Each row of the table belongs to one of 17 crystals of space group P-6m2 and gives mean nearest-neighbour distance, density and formation energy, calculated with PBEsol in GPAW 26.7.0.

```
crystal	mean nearest-neighbour distance (Å)	density (g/cm³)	formation energy (eV/atom)
AgSn4	3.132	7.993	0.020
YZrHf2	3.131	9.446	0.075
MgAg7	2.871	9.634	-0.088
MgGa5	2.835	5.596	-0.013
Li3Ga2Ag3	2.772	6.453	-0.194
Ba2Cu2AsP	2.728	5.957	-0.757
Fe4Sb2TeSe	2.494	8.576	-0.025
TiTaCo6	2.447	10.631	-0.259
HfNi6Si3Ge3	2.402	8.454	-0.502
Ti4ZnPbC2	2.314	7.087	-0.619
Co4NiGe	2.299	9.258	0.008
La2Be3P4	2.290	3.635	-0.644
Ti4ZnSiC2	2.257	4.930	-0.735
ZrNb5N6	2.190	8.380	-1.436
Ta2VN3	2.154	12.600	-1.282
HfW5N6	2.153	15.968	-0.354
TaNb2C3	2.124	8.668	-0.451
```

- On the whole, the crystals with a larger mean nearest-neighbour distance are also those with a higher formation energy, with some exceptions.
- Ba2Cu2AsP runs against this: its mean nearest-neighbour distance is larger than that of HfW5N6 (2.728 Å against 2.153 Å), yet its formation energy, −0.757 eV/atom, is lower than the −0.354 eV/atom of HfW5N6.
- The formation energy is highest for YZrHf2 (0.075 eV/atom) and lowest for ZrNb5N6 (−1.436 eV/atom).
- On average, the formation energy is −1.024 eV/atom for the 3 crystals that contain nitrogen and −0.299 eV/atom for the others.
- Ti4ZnPbC2 and Co4NiGe have nearly the same mean nearest-neighbour distance, 2.314 Å and 2.299 Å, yet clearly different values of formation energy: −0.619 eV/atom and 0.008 eV/atom.